# Mean nearest-neighbour distance, Poisson's ratio, heat capacity at 300 K and density of crystals that contain nickel

Below you'll find the mean nearest-neighbour distance, Poisson's ratio, heat capacity at 300 K and density of 8 crystals that contain nickel. Everything was calculated in UPET at the PET-OMAD-S level.

| crystal | structure | mean nearest-neighbour distance (Å) | Poisson's ratio | isobaric heat capacity at 300 K (J/(K·mol of atoms)) | density (g/cm³) |
|---|---|---|---|---|---|
| NiIr3Si8 | Pm-3m | 2.373 | 0.38 | 22.01 | 8.132 |
| InNiBi | half-Heusler | 2.746 | 0.33 | 24.79 | 9.960 |
| MgNi3B | Pm-3m | 2.068 | 0.32 | 21.18 | 6.292 |
| Al4NiRh3 | Im-3m | 2.555 | 0.32 | 22.79 | 7.688 |
| NiH | rock salt | 1.835 | 0.31 | 15.42 | 8.022 |
| Mg2NiAgSb2 | P-4m2 | 2.646 | 0.29 | 24.25 | 6.272 |
| Sc4Ni3PdSb4 | P-43m | 2.633 | 0.27 | 23.76 | 6.926 |
| ScNiSb | half-Heusler | 2.614 | 0.26 | 23.69 | 6.809 |

The range of heat capacity at 300 K runs from 15.42 J/(K·mol of atoms) for NiH up to 24.79 J/(K·mol of atoms) for InNiBi. The order by mean nearest-neighbour distance matches the order by heat capacity at 300 K all the way through. The 3 crystals that contain antimony have a mean heat capacity at 300 K of 23.90 J/(K·mol of atoms), the rest 21.24 J/(K·mol of atoms).